## Table of density, band gap and lattice parameter a for crystals with the cubic perovskite structure

Calculations with r2SCAN in GPAW 26.7.0 give the density, band gap and lattice parameter a of the 8 crystals with the cubic perovskite structure shown in the table. The mean atomic mass follows directly from the composition and is not a result of the calculations.

| crystal | density (g/cm³) | band gap (eV) | a (Å) | mean atomic mass (u) |
|---|---|---|---|---|
| MgTiO3 | 3.6 | 2.49 | 3.8140 | 24 |
| CaTiO3 | 3.9 | 2.34 | 3.8599 | 27 |
| SrTiO3 | 5.1 | 2.28 | 3.9144 | 37 |
| KNbS3 | 3.3 | 0.00 | 4.8546 | 46 |
| LaScO3 | 5.8 | 3.29 | 4.0496 | 46 |
| ZrCdO3 | 6.1 | 0.00 | 4.0907 | 50 |
| BaTaO3 | 8.8 | 0.00 | 4.0986 | 73 |
| SrGeSe3 | 5.1 | 0.00 | 5.0598 | 79 |

The series MgTiO3 2.49 eV, CaTiO3 2.34 eV, SrTiO3 2.28 eV, differing by one element down a group, shows a band gap falling at every step. A larger band gap tends to go with a smaller lattice parameter a. LaScO3 departs from this: its band gap is larger than that of CaTiO3 (3.29 eV against 2.34 eV), yet its lattice parameter a is larger (4.0496 Å against 3.8599 Å). For the 3 crystals that contain titanium, the mean band gap is 2.37 eV, against 0.66 eV for the others.